### Computed values of elastic constant C12 and mean nearest-neighbour distance for crystals that contain indium

Listed below are 9 crystals that contain indium with their elastic constant C12 and mean nearest-neighbour distance. The values were calculated in UPET at the PET-OMat-S+D3(BJ) level.

```
crystal	structure	C12 (GPa)	mean nearest-neighbour distance (Å)
InS	P-6m2	21	2.536
GaInP2	P3m1	50	2.410
Al3In3As5P	P3m1	42	2.489
In2SeS	P-3m1	28	2.599
AlInTe2	P-6m2	21	2.719
Sc3In2N5	I4/mmm	79	2.244
GaIn2Sb3	P3m1	32	2.745
InSe	P6_3mc	23	2.663
Sc2Al2InN5	R-3m	129	2.146
```

No crystal in the table had a mean nearest-neighbour distance above that of GaIn2Sb3, which was 2.745 Å, or below that of Sc2Al2InN5, which was 2.146 Å. Crystals with a higher elastic constant C12 mostly had a smaller mean nearest-neighbour distance. The tendency did not hold for GaIn2Sb3 and InS. GaIn2Sb3 had an elastic constant C12 of 32 GPa and a mean nearest-neighbour distance of 2.745 Å, while InS had 21 GPa and 2.536 Å, so the higher elastic constant C12 came with the larger mean nearest-neighbour distance.